For this numerical experiment the density and mean nearest-neighbour distance of 10 crystals that contain rhenium were calculated with LDA, using VASP, and the results are collected in the following table. As a rule, LDA yields slightly smaller volumes than measurement, which leads to slightly high densities.

```
crystal             density (g/cm³)  mean nearest-neighbour distance (Å)
ReSeO6 (P6/mmm)                 5.4                                1.858
ReO3 (ReO3 type)                7.4                                1.875
ReMoC2S2 (P2/m)                 7.4                                2.130
ReWSeS3 (P3m1)                  8.5                                2.406
ReO3 (P6_322)                   8.6                                1.889
Ba2HfReO6 (P4/mmm)              9.2                                2.186
ReWSe3S (P3m1)                  9.4                                2.465
Re2Se3S (P3m1)                  9.8                                2.470
AlRe2B2 (Cmmm)                 13.4                                2.109
CrRe2 (P-3m1)                  17.4                                2.603
```

The calculated mean nearest-neighbour distance reaches its largest value for CrRe2, namely 2.603 Å, and its smallest for ReSeO6, namely 1.858 Å. A general tendency emerges from the data, in that a larger mean nearest-neighbour distance is usually found in crystals with a higher density.

Not all crystals follow the trend, as AlRe2B2 and ReWSeS3 show. The density is higher for AlRe2B2 (13.4 g/cm³ versus 8.5 g/cm³), but the mean nearest-neighbour distance of AlRe2B2, 2.109 Å, is smaller than that of ReWSeS3, 2.406 Å. A second departure from this tendency appears for ReO3 (P6_322) and ReMoC2S2: although ReO3 (P6_322) has the higher density (8.6 g/cm³ against 7.4 g/cm³), its mean nearest-neighbour distance of 1.889 Å is smaller than the 2.130 Å found for ReMoC2S2. ReWSeS3 and ReO3 (P6_322) have nearly the same density, 8.5 g/cm³ and 8.6 g/cm³, but clearly different values of mean nearest-neighbour distance, namely 2.406 Å and 1.889 Å.